# Point defects in crystals that contain arsenic: outward shift of the neighbours and maximum gap near the Fermi level

So what's in the table: 15 point defects in crystals that contain arsenic, with outward shift of the neighbours and maximum gap near the Fermi level for each, worked out using PBEsol in the unnamed code.

\begin{tabular}{lrrrr}
\hline
crystal & crystal structure & defect & mean outward shift of neighbours (Å) & max. gap near the Fermi level (eV) \\
\hline
Al2AsP & Cm & Al vacancy (site 2 of 6), cell of 47 atoms & -0.24 & 0.98 \\
GaInAsP & Pmm2 & P-on-As antisite, cell of 32 atoms & -0.06 & 0.30 \\
AlAs & wurtzite & As vacancy, cell of 71 atoms & -0.29 & 0.65 \\
In3AsP2 & Imm2 & As vacancy, cell of 29 atoms & -0.29 & 0.47 \\
OsAs2 & Pnnm & As vacancy, cell of 23 atoms & 0.14 & 0.44 \\
Ga2AsP & R3m & Ga-on-As antisite, cell of 28 atoms & -0.01 & 0.49 \\
Al3Ga2InAs2P4 & P1 & Ga-on-Al antisite (site 2 of 3), cell of 36 atoms & 0.00 & 1.29 \\
Al2Ga4As3P3 & P1 & P-on-Ga antisite (site 2 of 4), cell of 36 atoms & 0.04 & 0.21 \\
Al4GaAsP4 & R3m & As-on-Ga antisite, cell of 70 atoms & 0.13 & 0.59 \\
Ga4As3P & Amm2 & As vacancy (site 1 of 2), −1.5\% biaxial strain in the (001) plane, cell of 47 atoms & -0.33 & 0.38 \\
AlInSbAs & P3m1 & Sb-on-In antisite, cell of 36 atoms & 0.12 & 0.32 \\
Al2Ga3InAs4P2 & P1 & Al vacancy (site 3 of 4), cell of 23 atoms & -0.20 & 0.88 \\
Rb3As5O9 & P31m & Rb vacancy, cell of 33 atoms & 0.09 & 3.12 \\
Ga2InAsP2 & Imm2 & Ga vacancy, cell of 29 atoms & -0.26 & 0.67 \\
Ga4SbAsP2 & I-4 & Ga-on-As antisite, cell of 40 atoms & -0.01 & 0.48 \\
\hline
\end{tabular}

Of all the crystals listed, the As vacancy in OsAs2 comes out with the largest outward shift of the neighbours, 0.14 Å, while the As vacancy in Ga4As3P has the smallest, -0.33 Å. There's no obvious trend connecting outward shift of the neighbours with maximum gap near the Fermi level in these data.